Below are calculated volume per atom, Poisson's ratio, shear modulus and bulk modulus for 12 crystals of space group P4mm that contain copper. Method: EAM, program: LAMMPS.

| crystal | volume per atom (Å³) | Poisson's ratio | shear modulus (GPa) | bulk modulus (GPa) |
|---|---|---|---|---|
| CoNi2Cu | 11.2 | 0.30 | 74.9 | 163.54 |
| Co3Ni3Cu2 | 11.2 | 0.31 | 72.2 | 168.04 |
| Co2Ni3Cu3 | 11.3 | 0.31 | 66.1 | 148.56 |
| CoNiCu2 | 11.4 | 0.30 | 64.1 | 137.09 |
| Co3NiCu5Pt | 11.7 | 0.33 | 59.6 | 152.23 |
| Co2NiCu4Pt | 11.8 | 0.32 | 54.8 | 137.20 |
| Co3Cu3Pt2 | 11.9 | 0.36 | 52.0 | 173.77 |
| Fe3Cu5 | 11.9 | 0.37 | 37.6 | 130.10 |
| CoNiCuPt | 12.0 | 0.35 | 56.6 | 166.83 |
| Co2CuAg | 13.1 | 0.35 | 44.5 | 134.86 |
| Ti4CoNiCu2 | 14.5 | 0.36 | 35.8 | 115.36 |
| CoCuAg2 | 14.5 | 0.35 | 40.6 | 124.10 |

Crystals with a higher shear modulus mostly have a smaller volume per atom, though not in every case. Co2CuAg and Fe3Cu5 go against this. Co2CuAg has the higher shear modulus of the two (44.5 GPa against 37.6 GPa), yet its volume per atom is larger: 13.1 Å³ against 11.9 Å³.